## Crystals that contain nickel: calculated net spin moments per atom

The following table summarizes the net spin moments per atom of 9 crystals that contain nickel, as calculated with SIESTA at the WC level. All calculations were performed on geometries previously relaxed with LDA. The mean atomic mass in the table is not a result of the calculations but follows directly from the chemical formula.

```
crystal	structure	net moment per atom (μB)	mean atomic mass (u)
MnCoNi3Pt3	P-4m2	0.04	109.40
Mn4Ni3Pd	Im-3m	0.00	62.78
Co4Ni3Cu	Pmmm	1.06	59.42
FeNi3	Cu3Au type	1.18	57.98
Fe5Co3Ni2	P4/mmm	1.99	57.34
CdNi2O4	spinel	0.28	41.97
ZnCdNi4O8	F-43m	0.28	38.61
MnNi6O8	Fm-3m	0.52	35.67
ZnNi2O4	spinel	0.28	35.25
```

No clear relation between the net spin moment per atom and the mean atomic mass is apparent in this table. Of all entries, Fe5Co3Ni2 shows the largest net spin moment per atom (1.99 μB) and Mn4Ni3Pd the smallest (0.00 μB).